The table below lists the mean nearest-neighbour distance and surface energy of 12 films with (10-11) faces. All values were calculated with PET-OMat-S in UPET.

```
crystal          crystal structure    film  mean nearest-neighbour distance (Å)  surface energy (J/m²)
HfB2(10-11)                 P6/mmm  14.9 Å                                2.018                   2.73
Fe4Co(10-11)                  R-3m   6.2 Å                                2.414                   2.60
Ta6V7(10-11)                  R-3m   8.5 Å                                2.581                   2.55
Cu(10-11)                      hcp   9.8 Å                                2.527                   1.52
LiFe6Ge4(10-11)               R-3m   8.4 Å                                2.436                   1.46
NbFe6Ge6(10-11)             P6/mmm   3.8 Å                                2.400                   1.23
AlAg(10-11)                   R-3m   5.1 Å                                2.664                   0.82
LaGa2(10-11)                P6/mmm   5.7 Å                                2.805                   0.77
Ag2Au(10-11)             CdI2 type   9.6 Å                                2.899                   0.68
Sn4P3(10-11)                  R-3m   6.9 Å                                2.658                   0.48
BaCd2As2(10-11)              P-3m1   7.1 Å                                2.823                   0.28
GeSb2Te4(10-11)               R-3m  11.2 Å                                2.892                   0.18
```

The surface energy runs from 0.18 J/m² for GeSb2Te4(10-11) up to 2.73 J/m² for HfB2(10-11). There is a tendency here: a higher surface energy usually goes along with a smaller mean nearest-neighbour distance. The trend is not followed by Ta6V7(10-11) and NbFe6Ge6(10-11). The surface energy of Ta6V7(10-11) is higher (2.55 J/m², against 1.23 J/m² for NbFe6Ge6(10-11)), while the mean nearest-neighbour distance of Ta6V7(10-11), at 2.581 Å, is larger than the 2.400 Å of NbFe6Ge6(10-11). We find the same kind of exception for LaGa2(10-11) and Sn4P3(10-11). With 0.77 J/m², LaGa2(10-11) has the higher surface energy, while Sn4P3(10-11) has 0.48 J/m². The mean nearest-neighbour distance of LaGa2(10-11), however, is larger: 2.805 Å against 2.658 Å for Sn4P3(10-11).